**Maximum gap near the Fermi level and maximum shift of a host atom for a set of point defects in crystals that contain germanium**

Calculations with r2SCAN in VASP gave the maximum gap near the Fermi level and maximum shift of a host atom of 13 point defects in crystals that contain germanium, which are collected in this table.

| crystal | crystal structure | defect | max. gap near the Fermi level (eV) | max. shift of a host atom (Å) |
|---|---|---|---|---|
| Si4Ge | Imma | Si-on-Ge antisite, cell of 30 atoms | 0.7 | 0.034 |
| Si9Ge | I-4 | Si-on-Ge antisite, cell of 40 atoms | 0.8 | 0.036 |
| Si5Ge | Cmc2_1 | Si-on-Ge antisite, cell of 36 atoms | 0.7 | 0.041 |
| GeC | zinc blende | C vacancy, cell of 31 atoms | 0.9 | 0.042 |
| Si5GeSn2 | P-42m | Si interstitial, cell of 33 atoms | 0.4 | 0.063 |
| Si6Ge5C | Cm | He interstitial, cell of 37 atoms | 0.4 | 0.067 |
| Ge2SiN4 | P2_1/m | N vacancy (site 3 of 4), cell of 27 atoms | 1.0 | 0.083 |
| TlAgGeF6 | F-43m | Ag-on-Tl antisite, cell of 36 atoms | 3.3 | 0.149 |
| Si5GeN8 | Pm | Kr interstitial, cell of 29 atoms | 4.6 | 0.219 |
| Si3Ge2SnN8 | C2 | Ge vacancy, cell of 27 atoms | 1.2 | 0.353 |
| TiGeO4 | P-42_1m | O interstitial, cell of 25 atoms | 2.5 | 0.476 |
| HfGeO4 | Cmmm | Ge vacancy, cell of 23 atoms | 2.8 | 0.651 |
| Si5Ge7N16 | P1 | Ge vacancy (site 6 of 7), cell of 27 atoms | 3.1 | 0.791 |

Crystals with a larger maximum gap near the Fermi level mostly had a larger maximum shift of a host atom as well. One counterexample was the Si-on-Ge antisite in Si9Ge, whose maximum gap near the Fermi level of 0.8 eV was larger than that of the He interstitial in Si6Ge5C, at 0.4 eV. Its maximum shift of a host atom, 0.036 Å, was nevertheless smaller than the 0.067 Å found for the He interstitial in Si6Ge5C. The calculated maximum shift of a host atom was largest for the Ge vacancy in Si5Ge7N16 (0.791 Å) and smallest for the Si-on-Ge antisite in Si4Ge (0.034 Å).